# Crystals of space group R-3m: volume per atom and density

For 9 crystals of space group R-3m, the volume per atom and density were calculated with PBEsol using CP2K and are given below. The column of mean atomic mass is taken from the formulae and does not depend on the calculations.

```
crystal,mean atomic mass (u),volume per atom (Å³),density (g/cm³)
B4C,11,7.36,2.5
LiGaO2,27,9.00,5.0
Al3Cu,36,14.98,4.0
CoAgO2,50,10.51,7.9
BaCdCl2F2,60,24.41,4.1
NaLuS2,66,21.28,5.1
V3BiSb,97,18.13,8.9
Sn2TeSe,111,29.73,6.2
LaIr3,179,18.25,16.3
```

A general tendency is observed for the volume per atom and the mean atomic mass to rise together. An exception is formed by BaCdCl2F2 and V3BiSb: BaCdCl2F2 has the larger volume per atom (24.41 Å³ against 18.13 Å³), yet its mean atomic mass is lower (60 u against 97 u). The largest volume per atom in the table is found for Sn2TeSe (29.73 Å³), the smallest for B4C (7.36 Å³). Although the volume per atom is almost equal for V3BiSb (18.13 Å³) and LaIr3 (18.25 Å³), the mean atomic mass differs markedly, being 97 u and 179 u respectively.